The table below lists the density of states near the Fermi level and mean nearest-neighbour distance of 7 films with (110) faces, calculated with LDA in GPAW 26.7.0.

```
crystal      crystal structure                     film  DOS within 0.2 eV of the Fermi level (states/eV per atom)  mean nearest-neighbour distance (Å)
LiAl(110)                    –  11 Å, Li at the surface                                                      0.238                                2.696
Hf2Cu(110)              I4/mmm                    8.8 Å                                                      1.173                                2.666
WMo(110)                     –    9 Å, W at the surface                                                      0.732                                2.638
CdSe(110)            rock salt                    8.0 Å                                                      0.096                                2.633
TiRu(110)            CsCl type                    6.4 Å                                                      0.732                                2.570
HfC(110)             rock salt                    9.7 Å                                                      0.322                                2.201
ZrTiN2(110)             P4/mmm                    4.4 Å                                                      0.518                                2.083
```

Looking at the density of states near the Fermi level, CdSe(110) is at the low end of the table with 0.096 states/eV per atom and Hf2Cu(110) at the high end with 1.173 states/eV per atom. Knowing the density of states near the Fermi level of a crystal in this table tells you little about its mean nearest-neighbour distance.